Calculated density and mean nearest-neighbour distance for 9 crystals of space group P4/mmm. Method optB88-vdW, program SIESTA 5.4.2.

| crystal | density (g/cm³) | mean nearest-neighbour distance (Å) |
|---|---|---|
| Na2TaNbO6 | 5.517 | 2.15 |
| TiSnPb2O6 | 8.384 | 2.17 |
| K2TaNbO6 | 5.750 | 2.17 |
| Rb2TaNbO6 | 6.722 | 2.19 |
| Hf2CN | 13.075 | 2.30 |
| Mn2FeNi | 7.933 | 2.47 |
| CoIr | 16.458 | 2.60 |
| Mg4SiGe | 2.500 | 2.77 |
| Mg4SiSn | 2.815 | 2.83 |

Of all entries, Mg4SiSn has the largest mean nearest-neighbour distance and Na2TaNbO6 the smallest (2.83 Å and 2.15 Å). Density versus mean nearest-neighbour distance: no discernible pattern. Na2TaNbO6 2.15 Å, K2TaNbO6 2.17 Å, Rb2TaNbO6 2.19 Å. Mean nearest-neighbour distance increases with each step down the group.